# Comparison of crystals of space group C2 by formation energy, mean nearest-neighbour distance and longitudinal speed of sound

The 9 crystals of space group C2 in the table were treated with MACE-MPA-0+D3(BJ) in MACE 0.3.16, and their formation energy, mean nearest-neighbour distance and longitudinal speed of sound are given as calculated.

| crystal | formation energy (eV/atom) | mean nearest-neighbour distance (Å) | longitudinal speed of sound (km/s) |
|---|---|---|---|
| AlGa5Sb4As2 | −0.171 | 2.529 | 4.238 |
| Zn2Sn2As3P | −0.156 | 2.445 | 4.531 |
| YScHf2O7 | −3.665 | 2.002 | 4.750 |
| Al3As2PO12 | −2.389 | 1.666 | 4.803 |
| Y2ScCu2AgO6 | −2.442 | 1.981 | 5.554 |
| Hf3Si3N8 | −1.341 | 1.796 | 5.713 |
| Ge2CO6 | −1.552 | 1.558 | 5.752 |
| SiGe3Sn2N8 | −0.231 | 1.845 | 6.899 |
| LaScSi2O7 | −3.413 | 1.741 | 7.186 |

The mean nearest-neighbour distance broadly decreases as the longitudinal speed of sound increases across the table. Compared with Al3As2PO12, SiGe3Sn2N8 has a higher longitudinal speed of sound (6.899 km/s against 4.803 km/s) but a larger mean nearest-neighbour distance (1.845 Å against 1.666 Å), contrary to the trend. LaScSi2O7 and Ge2CO6 also break the trend: the longitudinal speed of sound of LaScSi2O7 is higher, at 7.186 km/s compared with 5.752 km/s, yet its mean nearest-neighbour distance is larger, at 1.741 Å compared with 1.558 Å.